### Table of band gaps: crystals that contain sulfur

For 9 crystals that contain sulfur I calculated the band gaps with HSE06, using PySCF. The results are in the table. The geometries come from an earlier relaxation with PBEsol. Mean atomic mass is taken from the formula and is not an output of the runs.

```
crystal            mean atomic mass (u)  band gap (eV)
Hg2TeS (P3m1)                     140.2          0.000
HgS (zinc blende)                 116.3          0.000
Hg4TeS3 (P-43m)                   128.3          0.000
Cd3PbS4 (Amm2)                     84.1          1.216
CdPb2S3 (P-3m1)                   103.8          1.222
Mg4TeS3 (P3m1)                     40.1          1.839
LaSF (P4/nmm)                      63.3          2.195
K2S3 (Cmc2_1)                      34.9          2.270
TaCu3Se3S (R3m)                    80.1          2.634
```

Taking only the 3 crystals that contain mercury, I get a mean band gap of 0.000 eV, against 1.896 eV for all other entries. Sorting by band gap roughly reverses the order by mean atomic mass, since larger band gaps tend to come with lower mean atomic masses. TaCu3Se3S and Mg4TeS3 go against this. TaCu3Se3S has the larger band gap of the two, 2.634 eV compared with 1.839 eV, but its mean atomic mass, 80.1 u, is higher than the 40.1 u of Mg4TeS3.